### Minimum direct gap, electron affinity and ionisation energy of films that contain silicon

The table lists the minimum direct gap, electron affinity and ionisation energy of 11 films that contain silicon, calculated with PBEsol in Quantum ESPRESSO.

```
crystal        crystal structure             film  minimum direct gap (eV)  electron affinity (eV)  ionisation energy (eV)
Cs2SiF6(110)               Fm-3m           12.5 Å                     6.57                     1.3                   7.854
SiC(11-20)              wurtzite  7.7 Å, H-capped                     2.90                     2.3                   5.159
GeSiC2(11-20)                R3m  6.3 Å, H-capped                     2.46                     2.4                   4.869
Si5Ge(100)                 I-4m2  3.9 Å, H-capped                     2.02                     3.0                   5.039
Zn2SiO4(010)                Pbam           14.1 Å                     1.99                     3.7                   5.695
TiSiO4(100)               Pmn2_1            7.0 Å                     1.58                     4.3                   5.906
Si3Ge(11-20)                 R3m  5.8 Å, H-capped                     1.39                     3.4                   4.755
SiSn(11-20)                 P3m1  8.5 Å, H-capped                     1.16                     3.4                   4.592
ZrSiC2(11-20)             P6_3mc            8.2 Å                     0.95                     2.8                   3.708
Si2GeC(100)               Pmn2_1            6.8 Å                     0.75                     4.6                   4.898
SiC3(11-20)                  R3m            4.2 Å                     0.49                     4.2                   4.689
```

There is a tendency for the electron affinity to be smaller where the minimum direct gap is larger. The trend does not hold everywhere. Compared with ZrSiC2(11-20), Zn2SiO4(010) has a larger minimum direct gap (1.99 eV against 0.95 eV), but its electron affinity is larger (3.7 eV against 2.8 eV). The largest minimum direct gap in the table belongs to Cs2SiF6(110) (6.57 eV), the smallest to SiC3(11-20) (0.49 eV).